**Gap between filled and empty levels and maximum shift of a host atom of point defects in crystals that contain tellurium**

Unnamed-code calculations with r2SCAN give the gap between filled and empty levels and maximum shift of a host atom listed here for 8 point defects in crystals that contain tellurium.

| crystal | crystal structure | defect | gap between filled and empty levels (eV) | max. shift of a host atom (Å) |
|---|---|---|---|---|
| Mg2Zn3TeSe4 | R3m | Mg vacancy (next to 1 Se and 3 Te), cell of 39 atoms | 0.0 | 0.269 |
| BeCu2GeTe4 | I-4 | F interstitial, cell of 41 atoms | 0.0 | 1.024 |
| ZnCdTe2 | P-4m2 | Zn vacancy, cell of 31 atoms | 0.0 | 0.132 |
| GeSnSb2Te5 | Cm | Sb vacancy (site 1 of 2), cell of 35 atoms | 0.0 | 0.390 |
| MgZnCdTe3 | P3m1 | Cd-on-Te antisite (next to 3 Mg and 1 Zn), cell of 24 atoms | 0.0 | 0.132 |
| GaInCu2Te4 | I-4 | In interstitial, cell of 33 atoms | 0.0 | 2.231 |
| WTeSe | – | Se vacancy, sheet, cell of 35 atoms | 1.2 | 0.194 |
| ZnCdHg2Te4 | I-4 | Cd-on-Zn antisite, cell of 32 atoms | 0.4 | 0.152 |

Averaged over the 4 crystals that contain zinc, the maximum shift of a host atom is 0.171 Å. The remaining crystals average 0.960 Å. The maximum shift of a host atom does not follow the gap between filled and empty levels in any clear way here.